We calculated the net spin moment per atom and band gap on the k-point mesh of 11 crystals that contain chromium with r2SCAN, using VASP 6.6.1. The values are collected below. The geometries used here were relaxed with PBE+U in a separate step. A gap below 0.1 eV counts as zero.

| crystal | net moment per atom (μB) | gap on the k-point mesh (eV) |
|---|---|---|
| CaCr2Ge2O8 (P-3c1) | 0.000 | 1.49 |
| Sr3TaCrO7 (I4mm) | 0.000 | 0.00 |
| Li4Mn3CrO8 (P-1) | 0.063 | 1.08 |
| CrTl2I6O18 (R-3) | 0.074 | 0.41 |
| Li2CrAgF6 (P2_1/c) | 0.300 | 2.72 |
| MnCr2FeO6 (C2/c) | 0.300 | 0.54 |
| CrAlCd2O5 (Ima2) | 0.333 | 0.32 |
| Ba3SrCr4O12 (Pmmm) | 0.400 | 0.00 |
| Na3Cr4Co5O16 (P1) | 0.502 | 0.00 |
| NbCr3Ag2O8 (R-3m) | 0.642 | 1.15 |
| Cr6WO12 (R-3) | 0.947 | 0.66 |

We see no clear link between the net spin moment per atom and the band gap on the k-point mesh among these crystals.